**Degree of spin polarisation near the Fermi level and Fermi velocity of crystals of two elements**

Below are 9 crystals of two elements. We calculated their degree of spin polarisation near the Fermi level and Fermi velocity with PBEsol, using VASP.

```
crystal,degree of spin polarisation (%),mean Fermi velocity (×10⁵ m/s)
ErSb (rock salt),89,0.8
GdGa (Cmcm),3,2.9
ZnCo (CsCl type),80,2.1
ErHf (WC type),68,1.0
Co3Pd (Pmmm),72,3.0
Ru3Ge (Cu3Au type),5,2.5
CoCu3 (P4/mmm),61,3.0
CoRu2 (CdI2 type),1,3.9
NiAg (P-3m1),67,2.6
```

The Fermi velocity spans from 0.8 ×10⁵ m/s for ErSb to 3.9 ×10⁵ m/s for CoRu2. Compare the degree of spin polarisation near the Fermi level and Fermi velocity columns. Mostly, where the degree of spin polarisation near the Fermi level is higher, the Fermi velocity is lower. Not all crystals follow it. Co3Pd has a higher degree of spin polarisation near the Fermi level than Ru3Ge, 72 % versus 5 %. Its Fermi velocity, however, is higher: 3.0 ×10⁵ m/s versus 2.5 ×10⁵ m/s. Take the 4 crystals that contain cobalt. On average, their Fermi velocity is 3.0 ×10⁵ m/s. The other crystals average 2.0 ×10⁵ m/s.